### Work function and density of states near the Fermi level of films that contain molybdenum

The table lists work function and density of states near the Fermi level for 12 films that contain molybdenum, calculated with PBE in VASP.

```
crystal          crystal structure                    film  work function (eV)  DOS within 0.2 eV of the Fermi level (states/eV per atom)
NbMoN2(11-20)             P6_3/mmc                   4.4 Å                 3.8                                                       0.83
Ta4Nb3Mo11(100)                  –  8 Å, Ta at the surface                 3.7                                                       0.96
Ti3Co2Mo(110)                 Fmm2                   4.3 Å                 3.6                                                       1.21
Nb2W2Mo(100)                  C2/m                  13.2 Å                 4.2                                                       0.75
ZrMoN2(11-20)                P-6m2                   7.5 Å                 3.7                                                       0.73
TiMoCS(11-20)                P-6m2                   8.0 Å                 4.7                                                       0.63
TiAl6Mo(010)                  C2/m                   3.8 Å                 4.2                                                       1.11
NbMo(010)                     Cmmm                   4.6 Å                 4.5                                                       1.32
MoAs(010)                     Pnma                  10.1 Å                 4.3                                                       0.73
Nb2WMo2(010)                  Fmm2                   6.8 Å                 4.7                                                       1.01
NbMoAs4(100)                  C2/m                   4.2 Å                 4.2                                                       1.04
W3Mo2N5(11-20)                   –  7 Å, Mo at the surface                 4.2                                                       0.54
```

The density of states near the Fermi level ranges from 0.54 states/eV per atom for W3Mo2N5(11-20) to 1.32 states/eV per atom for NbMo(010). The density of states near the Fermi level and the work function show no clear relation in this table. The mean density of states near the Fermi level is 0.70 states/eV per atom for the 3 crystals that contain nitrogen and 0.97 states/eV per atom for the remainder.